**Table of Young's modulus, density, mean nearest-neighbour distance and elastic constant C11 for crystals that contain gallium**

The Young's modulus, density, mean nearest-neighbour distance and elastic constant C11 in this table rest on calculations with MACE-MPA-0 in MACE 0.3.16 and cover 14 crystals that contain gallium.

\begin{tabular}{lrrrr}
\hline
crystal & Young's modulus (GPa) & density (g/cm³) & mean nearest-neighbour distance (Å) & C11 (GPa) \\
\hline
GaGe (zinc blende) & 26.13 & 4.86 & 2.5088 & 48 \\
GaInAs2 (R3m) & 60.10 & 5.17 & 2.5400 & 89 \\
Ga6Sb5As (P3m1) & 65.33 & 5.29 & 2.6334 & 90 \\
CaGa5 (F-43m) & 21.14 & 5.29 & 2.9421 & 58 \\
LaSc2GaO6 (R3) & 163.07 & 5.31 & 2.0652 & 265 \\
Ga2B2Sb3P (R3m) & 79.66 & 5.39 & 2.2792 & 108 \\
Ga4InN5 (R-3m) & 260.32 & 7.45 & 2.1584 & 359 \\
Lu4ScAl2GaO12 (R3) & 211.17 & 7.54 & 2.0144 & 314 \\
Ga3In2N5 (R-3m) & 245.25 & 7.69 & 2.1922 & 330 \\
Nb15Ga (Pm-3m) & 53.77 & 8.44 & 2.8520 & 242 \\
Mn3Ga2Co6Ge (P-3m1) & 233.50 & 8.56 & 2.4681 & 339 \\
ThGaSi (I-4m2) & 150.08 & 8.56 & 2.6674 & 161 \\
Hf6GaPb (Pm-3) & 117.27 & 13.12 & 2.8145 & 163 \\
GaPt7 (Fm-3m) & 167.87 & 19.27 & 2.7963 & 291 \\
\hline
\end{tabular}

In most pairs of crystals, the one with the higher Young's modulus also has the higher elastic constant C11. One exception involves Ga2B2Sb3P and Nb15Ga. The Young's modulus of Ga2B2Sb3P (79.66 GPa) exceeds that of Nb15Ga (53.77 GPa), while its elastic constant C11 (108 GPa) is lower than that of Nb15Ga (242 GPa). The elastic constant C11 ranges from 48 GPa for GaGe to 359 GPa for Ga4InN5.

The calculations leave open whether all of these crystals can be made, and some of them exist only on paper.